The table below gives the minimum optical phonon frequency and density of 11 crystals that contain oxygen, as calculated with MACE-MPA-0+D3(BJ) in MACE. The mean atomic mass is not a result of the calculations. It follows directly from the chemical formula.

| crystal | structure | min. optical phonon at Γ (cm⁻¹) | mean atomic mass (u) | density (g/cm³) |
|---|---|---|---|---|
| KHfTiBiO6 | F-43m | -233.52 | 57.04 | 7.41 |
| Gd2SeO2 | I4/mmm | 72.71 | 85.09 | 7.94 |
| Si2GeSnO8 | P3m1 | -233.43 | 31.29 | 2.53 |
| BaSrHf2O6 | R3m | -126.57 | 67.79 | 7.87 |
| ScAgO2 | I4_1/amd | -25.94 | 46.21 | 6.16 |
| SrTiO3 | I4/mcm | -70.49 | 36.70 | 5.08 |
| Na2ZnSnO4 | C222_1 | 54.14 | 36.76 | 4.06 |
| Ba3HfTi2O9 | Amm2 | 82.71 | 55.35 | 6.70 |
| Ca2In2O5 | Ima2 | 41.60 | 43.31 | 5.01 |
| La2O3 | P-3m1 | 94.97 | 65.16 | 6.72 |
| Ti2SnPb3O9 | P4/mmm | -159.37 | 65.34 | 8.49 |

Of the crystals in the table, La2O3 has the highest minimum optical phonon frequency, at 94.97 cm⁻¹, and KHfTiBiO6 the lowest, at -233.52 cm⁻¹. The values of the mean atomic mass and those of the minimum optical phonon frequency vary independently of one another, as far as this table shows. La2O3 and Ti2SnPb3O9 have nearly the same mean atomic mass (65.16 u and 65.34 u) but clearly different values of minimum optical phonon frequency (94.97 cm⁻¹ and -159.37 cm⁻¹). A negative number among the tabulated phonon frequencies represents an imaginary frequency. It follows that the structure, in the form examined, is not a stable one. Some of these crystals exist only on paper, and calculations of this type do not indicate whether all of them can be produced.